Crystals that contain bismuth: density, minimum optical phonon frequency, volume per atom and maximum zone-centre phonon frequency without LO shift

For 8 crystals that contain bismuth, the density, minimum optical phonon frequency, volume per atom and maximum zone-centre phonon frequency without LO shift given below were obtained from revPBE calculations carried out in SIESTA 5.4.2.

```
crystal               density (g/cm³)  min. optical phonon at Γ (cm⁻¹)  volume per atom (Å³)  max. phonon at Γ, no LO shift (cm⁻¹)
AlBi3N4 (P-43m)                   7.7                           −38.36                19.067                                   506
YNiBi (half-Heusler)              8.6                           147.83                22.953                                   179
AgBiS2 (R-3m)                     6.7                            59.98                23.509                                   235
NaBiS2 (R-3m)                     4.8                            87.27                25.550                                   242
SrAg4Bi2 (R-3m)                   8.5                            33.36                26.297                                   117
BaRu2Bi2 (I4/mmm)                 9.1                            52.23                27.510                                   188
KBiS2 (R-3m)                      4.5                            67.99                29.119                                   240
K3Bi (P6_3/mmc)                   2.8                            27.64                48.262                                   125
```

The highest minimum optical phonon frequency in the table belongs to YNiBi (147.83 cm⁻¹), the lowest minimum optical phonon frequency to AlBi3N4 (−38.36 cm⁻¹). No clear relation between minimum optical phonon frequency and volume per atom is apparent in this table.

It is usual for revPBE to overestimate volumes slightly, which makes the densities slightly too low. A negative entry in the phonon frequency table denotes an imaginary frequency, and it follows that the structure is not stable in this form.